### Calculated change in volume per atom and distance to the site's neighbours of gallium-doped crystals

We calculate the change in volume per atom and distance to the site's neighbours of 10 gallium-doped crystals with PET-MAD-S 1.6, using UPET, and collect the results in the table below.

```
crystal     crystal structure                      defect  change in volume (%)  mean distance to neighbours (Å)
Al2Cu                    Immm  Ga-doped, cell of 27 atoms                   0.1                           2.7374
Pt2MoSi3               Pmc2_1  Ga-doped, cell of 24 atoms                   0.5                           2.6338
Al6Sb3As2P               P31m  Ga-doped, cell of 36 atoms                  −0.2                           2.5658
Zn2CdSe3               P6_3mc  Ga-doped, cell of 36 atoms                   0.3                           2.4652
Be2Si2As3P                 Pm  Ga-doped, cell of 32 atoms                   0.6                           2.4203
Si7Sn                    P3m1  Ga-doped, cell of 32 atoms                   0.6                           2.4072
SiGe                       Pm  Ga-doped, cell of 24 atoms                   0.7                           2.3920
Si                   P6_3/mmc  Ga-doped, cell of 36 atoms                   0.5                           2.3885
CaCuO2                 P4/mmm  Ga-doped, cell of 32 atoms                   0.9                           1.8914
ZnSiN2                    R3m  Ga-doped, cell of 28 atoms                   1.2                           1.8423
```

Of all entries, Ga-doped Al2Cu shows the largest distance to the site's neighbours (2.7374 Å) and Ga-doped ZnSiN2 the smallest (1.8423 Å). As the distance to the site's neighbours rises, the change in volume per atom tends to fall. Compare Ga-doped Be2Si2As3P and Ga-doped Si: the distance to the site's neighbours is 2.4203 Å for Ga-doped Be2Si2As3P and 2.3885 Å for Ga-doped Si, while the change in volume per atom is 0.6 % and 0.5 %. So Ga-doped Be2Si2As3P has the larger distance to the site's neighbours but a larger change in volume per atom.